### The surface energy and mean nearest-neighbour distance of selected films with (110) faces, as calculated

For 14 films with (110) faces, we report the surface energy and mean nearest-neighbour distance as obtained from calculations with PET-OMat-S, run in UPET.

| crystal | crystal structure | film | surface energy (J/m²) | mean nearest-neighbour distance (Å) |
|---|---|---|---|---|
| Co(110) | fcc | 3.7 Å | 2.51 | 2.3343 |
| Ni(110) | fcc | 11.0 Å | 2.45 | 2.4200 |
| TiWSi4(110) | F222 | 8.1 Å | 2.35 | 2.4688 |
| AlCo(110) | CsCl type | 6.0 Å | 2.10 | 2.4398 |
| WP(110) | I4_1md | 5.7 Å | 1.91 | 2.4038 |
| CoMoSi(110) | half-Heusler | 9.7 Å | 1.87 | 2.3392 |
| TiSi2(110) | Cmcm | 10.3 Å | 1.81 | 2.4949 |
| MoN(110) | I4/mmm | 8.0 Å | 1.65 | 2.0063 |
| Ta2NbSiC2(110) | I4mm | 6.6 Å | 1.64 | 2.1963 |
| AlCo2Pt(110) | Pmmm | 8.5 Å | 1.46 | 2.4672 |
| La2Ni3(110) | Cmce | 6.6 Å | 0.97 | 2.5079 |
| Mg2As2O7(110) | C2/m | 10.2 Å | 0.46 | 1.7741 |
| HfSnS4(110) | Imma | 7.7 Å | 0.36 | 2.4562 |
| MgZnTe2(110) | Pmc2_1 | 11.6 Å | 0.23 | 2.6716 |

In this table, the surface energy and the mean nearest-neighbour distance show no clear relation to each other. Of all entries, MgZnTe2(110) has the largest mean nearest-neighbour distance, at 2.6716 Å, while Mg2As2O7(110) has the smallest mean nearest-neighbour distance, at 1.7741 Å.